## Table of Debye temperature, longitudinal speed of sound and shear modulus for crystals that contain caesium

All entries in the table come from MACE-MPA-0 calculations in MACE and give the Debye temperature, longitudinal speed of sound and shear modulus of 9 crystals that contain caesium.

```
crystal                     elastic Debye temperature (K)  longitudinal speed of sound (km/s)  shear modulus (GPa)
CsGeBr3 (cubic perovskite)                          181.7                                 3.1                13.56
Cs2SnPbCl6 (P4/mmm)                                 171.0                                 3.2                10.62
CsTi2P2 (I4/mmm)                                    241.3                                 3.9                17.26
CsReS4 (I4_1/amd)                                   117.6                                 2.3                 4.71
Cs2Y2S3O (Pm)                                       250.7                                 4.0                22.01
CsBiO2 (R-3m)                                       245.3                                 3.7                30.96
CsLaHf2O6 (P4/mmm)                                  446.7                                 5.9                89.64
Cs2NbSbO6 (P4/mmm)                                  498.9                                 6.1                89.94
CsKTl2O2 (P-1)                                      134.1                                 2.2                 9.22
```

The highest shear modulus in the table belongs to Cs2NbSbO6 (89.94 GPa), the lowest shear modulus to CsReS4 (4.71 GPa). Crystals with a higher Debye temperature tend to have a higher shear modulus as well. Compared with CsBiO2, Cs2Y2S3O has a higher Debye temperature (250.7 K versus 245.3 K) and yet a lower shear modulus (22.01 GPa versus 30.96 GPa). Averaged over the 5 crystals that contain oxygen, the shear modulus is 48.35 GPa, against 11.54 GPa for the rest.